# Computed lattice parameter c and mean nearest-neighbour distance of crystals of space group R-3c that contain fluorine

We calculate the lattice parameter c and mean nearest-neighbour distance of 6 crystals of space group R-3c that contain fluorine with PBEsol in GPAW 26.7.0 and collect the values in the table below.

| crystal | c (Å) | mean nearest-neighbour distance (Å) |
|---|---|---|
| FeF3 | 13.419 | 1.9352 |
| InF3 | 14.508 | 2.0788 |
| NiF3 | 12.898 | 1.8634 |
| AlF3 | 12.576 | 1.8172 |
| ZnHgF3 | 13.929 | 2.1520 |
| GaF3 | 13.295 | 1.9222 |

Crystals with a larger lattice parameter c mostly have a larger mean nearest-neighbour distance as well. InF3 breaks the pattern relative to ZnHgF3. Its lattice parameter c is larger (14.508 Å against 13.929 Å), and still its mean nearest-neighbour distance is smaller (2.0788 Å against 2.1520 Å). The mean nearest-neighbour distance increases steadily along AlF3 1.8172 Å, GaF3 1.9222 Å, InF3 2.0788 Å, where only one element moves down its group.